# Mean nearest-neighbour distance and band gap across single layers

For 10 single layers the table gives mean nearest-neighbour distance and band gap, each value calculated at the r2SCAN level with VASP.

```
crystal,mean nearest-neighbour distance (Å),band gap (eV)
Nb2SeS3,2.50,0.000
FeBr2,2.61,0.000
WTeO6,1.84,0.154
NbGaTe2Se2,2.59,0.000
Mg2ZnCl6,2.48,5.591
ReMoSe4,2.51,0.000
MoSnSe2S2,2.51,0.000
Hf2Ta2TeSe3S4,2.55,0.000
ReWSe4,2.51,0.000
ReMoTe4,2.69,0.000
```

Of all the crystals here, the mean nearest-neighbour distance is largest for ReMoTe4 (2.69 Å) and smallest for WTeO6 (1.84 Å). Looking across the table, a larger band gap tends to come with a smaller mean nearest-neighbour distance. Compare Mg2ZnCl6 with WTeO6. The band gap is larger for Mg2ZnCl6 (5.591 eV against 0.154 eV), but the mean nearest-neighbour distance of Mg2ZnCl6 is larger (2.48 Å against 1.84 Å).